The volumes per atom shown here for 8 crystals of three elements come from PBEsol+U calculations run in VASP. No calculation is involved in the mean atomic mass, which is taken from the formula.

```
crystal   structure  volume per atom (Å³)  mean atomic mass (u)
ZnPbTe2       P-4m2                35.815                   132
LuTiSi       P4/nmm                18.884                    84
GaCuSe2       I-42d                21.521                    73
Cd2GeO4       I-42d                14.382                    52
CrIn6O12        R-3                11.954                    49
ScWO4          Cmmm                11.566                    49
WMoO6          P4mm                13.919                    47
MgCO3          R-3c                 9.284                    17
```

With 35.815 Å³, ZnPbTe2 has the largest volume per atom listed, while MgCO3 has the smallest at 9.284 Å³. Where the volume per atom is larger, the mean atomic mass tends to be higher too. One exception is WMoO6: its volume per atom is larger than that of ScWO4 (13.919 Å³ against 11.566 Å³), yet its mean atomic mass is lower (47 u against 49 u).